Bulk modulus and shear modulus of crystals that contain indium

For 11 crystals that contain indium we calculated bulk modulus and shear modulus with LDA, using CP2K 2026.2, and collected the results in the table.

| crystal | bulk modulus (GPa) | shear modulus (GPa) |
|---|---|---|
| InSb (rock salt) | 60.1 | 18.35 |
| ScGa2InO6 (P-3m1) | 205.4 | 84.25 |
| Ca2InSb (Amm2) | 44.6 | 24.37 |
| GaIn3P4 (P-43m) | 75.0 | 37.97 |
| InGeTe3 (P-31m) | 28.9 | 15.92 |
| GaInS3 (R3c) | 88.2 | 25.08 |
| InBPN (P-6m2) | 73.6 | 27.78 |
| GaInBiAs (Pmm2) | 51.8 | 24.14 |
| InSb (Cmcm) | 35.1 | 14.25 |
| AlInSbAs (P3m1) | 57.6 | 28.92 |
| In2PN (P-4m2) | 97.3 | 37.42 |

For the shear modulus, the two ends of the table are InSb (Cmcm) at 14.25 GPa and ScGa2InO6 at 84.25 GPa. There is a tendency for the bulk modulus to be higher in crystals whose shear modulus is higher. An exception appears with Ca2InSb (shear modulus 24.37 GPa, bulk modulus 44.6 GPa) and InSb (rock salt) (shear modulus 18.35 GPa, bulk modulus 60.1 GPa): the crystal with the higher shear modulus, Ca2InSb, has the lower bulk modulus. A mean shear modulus of 42.86 GPa holds for the 4 crystals that contain gallium, compared with 23.86 GPa for the others.